Values of elastic constant C12 and density were computed with PBEsol in the unnamed plane-wave code for 9 crystals that contain phosphorus. They are listed below.

| crystal | C12 (GPa) | density (g/cm³) |
|---|---|---|
| Al3GaIn2P6 (P3m1) | 54 | 3.6 |
| AlGa4InP6 (R3) | 54 | 4.0 |
| ZnGeP2 (I-42d) | 59 | 4.2 |
| CdP2 (I4_122) | 46 | 4.5 |
| SrCaCu2P2 (P-3m1) | 43 | 4.6 |
| Ga5AsP3N (R3m) | 63 | 4.7 |
| Nb2P3 (P-6m2) | 79 | 5.6 |
| Mo2AsP (P-6m2) | 125 | 8.3 |
| WP (WC type) | 145 | 12.5 |

For most crystals in the table, a higher elastic constant C12 corresponds to a higher density. The trend is broken by Al3GaIn2P6 and SrCaCu2P2. With 54 GPa, Al3GaIn2P6 has a higher elastic constant C12 than SrCaCu2P2 with 43 GPa, but the density of Al3GaIn2P6 (3.6 g/cm³) is lower than that of SrCaCu2P2 (4.6 g/cm³). The highest elastic constant C12 in the table is that of WP, 145 GPa, and the lowest is that of SrCaCu2P2, 43 GPa.